Band gaps across crystals of space group R-3m that contain selenium

We calculate the band gaps of 9 crystals of space group R-3m that contain selenium with LDA in Quantum ESPRESSO 7.5 and collect the values in the table below. The calculations start from structures already relaxed with PBEsol. The mean atomic mass is not a result of the calculations but follows from the formula.

```
crystal,mean atomic mass (u),band gap (eV)
Pb2SeS,131.36,0.148
SnPbSe2,120.96,0.000
CdPbSe2,119.39,0.227
GeSb2Te2Se2,104.18,0.000
MgPbSe2,97.36,0.632
RbLaSe2,95.58,2.104
KLaSe2,83.99,2.113
Al2HgSe2,82.50,1.089
NaLaSe2,79.96,2.013
```

Along NaLaSe2 2.013 eV, KLaSe2 2.113 eV, RbLaSe2 2.104 eV, where only one element moves down its group, the band gap goes up and down. The mean atomic mass and the band gap largely move in opposite directions. RbLaSe2 breaks the pattern relative to Al2HgSe2. Its mean atomic mass is higher (95.58 u against 82.50 u), and still its band gap is larger (2.104 eV against 1.089 eV). Nearly equal mean atomic masses, 97.36 u for MgPbSe2 and 95.58 u for RbLaSe2, come with band gaps that differ clearly, 0.632 eV and 2.104 eV.

The band gaps here come from LDA, which usually gives smaller values than experiment.